**Formation energy and Poisson's ratio for a set of crystals that contain niobium**

All values in the table are calculated. They cover the formation energy and Poisson's ratio of 6 crystals that contain niobium and come from vdW-DF-cx runs in SIESTA.

```
crystal	structure	formation energy (eV/atom)	Poisson's ratio
LiNbCl6	R-3	-1.68	0.2216
NbRh3	Cu3Au type	-0.54	0.2566
CsNbSe3	cubic perovskite	-0.95	0.2646
BaCaNb2O6	Fm-3m	-3.10	0.2914
NbMo2	Fmmm	-0.08	0.3151
BaNb2PbO6	Fm-3m	-2.71	0.3262
```

The values give no clear sign that formation energy and Poisson's ratio are connected in this set. Of these crystals, BaNb2PbO6 has the highest Poisson's ratio, at 0.3262, whilst LiNbCl6 has the lowest Poisson's ratio, at 0.2216.